For 11 point defects in crystals that contain nickel, the outward shift of the neighbours, density of states near the Fermi level and defect formation energy were calculated with r2SCAN using the unnamed code, and the results are given below.

| crystal | crystal structure | defect | mean outward shift of neighbours (Å) | DOS within 0.4 eV of the Fermi level (states/eV per atom) | defect formation energy (eV) |
|---|---|---|---|---|---|
| MgNi4S8 | R-3m | Ni vacancy (site 2 of 2), cell of 25 atoms | 0.025 | 0.48 | 2.20 |
| CoNiPtSi3 | R3m | Si vacancy (next to 1 Co, 3 Ni, 3 Pt and 3 Si), cell of 23 atoms | 0.002 | 0.47 | 2.07 |
| Ni3S4 | Fd-3m | Ni vacancy (6-fold site), cell of 27 atoms | -0.006 | 0.57 | 2.75 |
| InNi3Sn2 | P6/mmm | Sn vacancy, cell of 35 atoms | 0.045 | 0.45 | 2.10 |
| NiSi | Pmmn | Ni vacancy, cell of 31 atoms | -0.034 | 0.28 | 1.01 |
| NiPtMo | Imm2 | Pt-on-Ni antisite, cell of 27 atoms | 0.030 | 0.63 | -0.27 |
| In2Ni9Sb | P4/mmm | In-on-Ni antisite (site 4 of 4), cell of 48 atoms | 0.082 | 0.69 | 0.94 |
| Al3NiCu2 | P2/m | Al vacancy (next to 4 Cu and 4 Ni), cell of 23 atoms | -0.044 | 0.25 | 1.66 |
| Ti4Ni3IrSi4 | Pm | Ir-on-Ni antisite (site 3 of 3), cell of 24 atoms | 0.026 | 0.58 | -0.41 |
| NiPd2PtSi4 | Pm | Pd vacancy (next to 2 Pd, 2 Pt and 6 Si), cell of 31 atoms | -0.078 | 0.27 | 2.15 |
| Ni3RuSi8 | Pm-3m | Si vacancy, cell of 23 atoms | -0.002 | 0.31 | 1.75 |

Crystals with a larger outward shift of the neighbours mostly have a higher density of states near the Fermi level as well, though not without exception. The tendency does not hold for the Sn vacancy in InNi3Sn2 and the Ni vacancy in Ni3S4. With 0.045 Å against -0.006 Å, the Sn vacancy in InNi3Sn2 leads in outward shift of the neighbours, while its density of states near the Fermi level of 0.45 states/eV per atom is lower than the 0.57 states/eV per atom of the Ni vacancy in Ni3S4. The highest density of states near the Fermi level in the table belongs to the In-on-Ni antisite in In2Ni9Sb (0.69 states/eV per atom), the lowest to the Al vacancy in Al3NiCu2 (0.25 states/eV per atom). Each defect is neutral, and its energy is defined by exchange of atoms with the pure elements.